### Table of density and band gap for crystals of space group C222_1 that contain selenium

For 8 crystals of space group C222_1 that contain selenium, the table gives the density and band gap as we calculate them with r2SCAN, using the unnamed code. The formula alone gives the mean atomic mass, so this column is not a calculated result.

```
crystal     density (g/cm³)  band gap (eV)  mean atomic mass (u)
NaLiAl2Se4            3.248          3.223                 49.97
NaLiGa2Se4            3.896          2.428                 60.66
SiSe2                 3.583          2.285                 62.01
NaLiIn2Se4            4.024          1.971                 71.93
GeSe2                 4.142          1.497                 76.86
SnSe2                 4.269          1.248                 92.22
Se2C                  4.483          1.004                 56.65
Ga2CuPSeS             4.731          0.711                 57.50
```

Crystals with a higher density mostly have a smaller band gap. NaLiGa2Se4 and SiSe2 go against this tendency: NaLiGa2Se4 has the higher density (3.896 g/cm³ against 3.583 g/cm³), yet its band gap is larger, 2.428 eV against 2.285 eV.